The bulk modulus and volume per atom in the following table are calculated values. They were obtained with MACE-MPA-0 in MACE 0.3.16 for 16 crystals of space group P4/mmm.

| crystal | bulk modulus (GPa) | volume per atom (Å³) |
|---|---|---|
| SrNb2PbO6 | 172.35 | 13.74 |
| CoPdSn4 | 79.44 | 21.78 |
| Ba2FeSnO6 | 119.20 | 13.90 |
| InFeCo2 | 146.47 | 13.48 |
| Al2CoRh | 197.32 | 12.60 |
| ZrTi2MoN4 | 244.27 | 10.63 |
| NaSrGa6 | 34.72 | 21.57 |
| CaNb2PbO6 | 171.49 | 13.48 |
| AlCoBi2O6 | 142.11 | 11.13 |
| NiPd | 175.10 | 13.25 |
| Sr2ScNbO6 | 147.18 | 13.82 |
| TiCdCo6C2 | 206.11 | 10.85 |
| AuPd2Sn | 124.53 | 17.56 |
| La2MnAlO6 | 174.38 | 11.66 |
| BaNb2PbO6 | 167.36 | 14.16 |
| LaScAl2O6 | 199.01 | 10.37 |

Crystals with a higher bulk modulus tend to have a smaller volume per atom. One exception is SrNb2PbO6, whose bulk modulus of 172.35 GPa is higher than the 142.11 GPa of AlCoBi2O6, whilst its volume per atom, 13.74 Å³, is larger than 11.13 Å³. The 3 crystals that contain tin have a mean bulk modulus of 107.72 GPa, the others one of 167.53 GPa. With 244.27 GPa, the bulk modulus of ZrTi2MoN4 is the highest in this table. The bulk modulus of NaSrGa6, 34.72 GPa, is the lowest. The series CaNb2PbO6 171.49 GPa, SrNb2PbO6 172.35 GPa, BaNb2PbO6 167.36 GPa replaces one element by the next one down its group, yet the bulk modulus goes up at some steps and down at others.